## Crystals with the Heusler structure that contain molybdenum compared by lattice parameter a and Fermi velocity

Collected here are 9 crystals with the Heusler structure that contain molybdenum together with their lattice parameter a and Fermi velocity, as calculated in the unnamed plane-wave code with PBE. The mean atomic mass needs no calculation of the crystal, since it follows from the formula alone.

<table>
<tr><th>crystal</th><th>mean atomic mass (u)</th><th>a (Å)</th><th>mean Fermi velocity (×10⁵ m/s)</th></tr>
<tr><td>Ta2HgMo</td><td>164.6</td><td>6.6108</td><td>2.59</td></tr>
<tr><td>NbAlMo2</td><td>77.9</td><td>6.3609</td><td>4.19</td></tr>
<tr><td>TiMn2Mo</td><td>63.4</td><td>5.9497</td><td>3.46</td></tr>
<tr><td>TiNbMo2</td><td>83.2</td><td>6.3941</td><td>4.75</td></tr>
<tr><td>Ta2InMo</td><td>143.2</td><td>6.6321</td><td>2.17</td></tr>
<tr><td>Ta2GaMo</td><td>131.9</td><td>6.4543</td><td>2.70</td></tr>
<tr><td>LiTa2Mo</td><td>116.2</td><td>6.4047</td><td>4.18</td></tr>
<tr><td>TiRe2Mo</td><td>129.1</td><td>6.2487</td><td>4.08</td></tr>
<tr><td>Ta2CdMo</td><td>142.6</td><td>6.5986</td><td>2.38</td></tr>
</table>

The highest Fermi velocity belongs to TiNbMo2 (4.75 ×10⁵ m/s) and the lowest to Ta2InMo (2.17 ×10⁵ m/s). The mean atomic mass and the Fermi velocity largely run against each other: a higher mean atomic mass usually comes with a lower Fermi velocity. One exception is TiNbMo2, which has a higher mean atomic mass than TiMn2Mo (83.2 u against 63.4 u) but a higher Fermi velocity (4.75 ×10⁵ m/s against 3.46 ×10⁵ m/s).